For 12 crystals that contain zirconium, we calculated the formation energy, volume per atom and density with PET-MAD-S 1.6, using UPET, and gathered the results in the table.

| crystal | structure | formation energy (eV/atom) | volume per atom (Å³) | density (g/cm³) |
|---|---|---|---|---|
| ZrHf9 | P-6m2 | 0.00 | 22.6 | 12.460 |
| Zr2HfS6 | P-3m1 | -1.54 | 19.4 | 5.274 |
| ZrTiS4 | Pc | -1.51 | 18.8 | 3.925 |
| Zr3HfRe8 | P3m1 | -0.42 | 17.4 | 15.462 |
| ZrHfTi2Si8 | Amm2 | -0.57 | 15.3 | 5.347 |
| Zr2Nb2CN | P4mm | -0.73 | 15.2 | 7.162 |
| Zr2Hf2CN2 | I-4m2 | -1.49 | 13.9 | 9.895 |
| ZrSiC2 | Pmc2_1 | -0.22 | 13.1 | 4.559 |
| ZrHfSi2C4 | Cm | -0.19 | 12.7 | 6.130 |
| ZrNbCN | R3m | -1.26 | 11.8 | 7.381 |
| Zr2HfTiN4 | Cmme | -1.94 | 11.4 | 8.440 |
| ZrAlN2 | P-3m1 | -1.34 | 10.5 | 5.784 |

In this set, the volume per atom does not follow the formation energy in any obvious way. Although the formation energy of ZrTiS4 (-1.51 eV/atom) is close to that of Zr2Hf2CN2 (-1.49 eV/atom), the two differ clearly in volume per atom: 18.8 Å³ for ZrTiS4, 13.9 Å³ for Zr2Hf2CN2.